Using GPAW with PBE, we calculated the mean nearest-neighbour distance and density of 12 crystals that contain gallium. The table summarizes the values.

<table>
<tr><th>crystal</th><th>structure</th><th>mean nearest-neighbour distance (Å)</th><th>density (g/cm³)</th></tr>
<tr><td>Li2GaPb</td><td>P4/mmm</td><td>2.936</td><td>6.199</td></tr>
<tr><td>YGaO3</td><td>R-3c</td><td>2.046</td><td>5.974</td></tr>
<tr><td>GaCuO2</td><td>P6_3/mmc</td><td>1.917</td><td>5.934</td></tr>
<tr><td>CeAl2Ga2</td><td>I4/mmm</td><td>2.696</td><td>5.551</td></tr>
<tr><td>Ga8Sb3As5</td><td>Cm</td><td>2.531</td><td>5.142</td></tr>
<tr><td>GaInSbP</td><td>R3m</td><td>2.520</td><td>4.978</td></tr>
<tr><td>AlGaIn2As4</td><td>Pmm2</td><td>2.545</td><td>4.917</td></tr>
<tr><td>AlGa2SbAs2</td><td>P3m1</td><td>2.521</td><td>4.663</td></tr>
<tr><td>Sc3GaN</td><td>Pm-3m</td><td>2.374</td><td>4.306</td></tr>
<tr><td>Ga3InP4</td><td>P-43m</td><td>2.431</td><td>4.134</td></tr>
<tr><td>LiGaSe2</td><td>I-42d</td><td>2.480</td><td>4.025</td></tr>
<tr><td>Al3GaP4</td><td>P-43m</td><td>2.388</td><td>2.711</td></tr>
</table>

At the upper end of the density values is Li2GaPb, with 6.199 g/cm³. At the lower end is Al3GaP4, with 2.711 g/cm³. The mean nearest-neighbour distance does not follow the density in any clear way across this set. Taking the 3 crystals that contain phosphorus as one group, their mean density is 3.941 g/cm³. The remaining crystals have a mean of 5.190 g/cm³. The calculations do not establish that every crystal here can be made, and a few exist only on paper.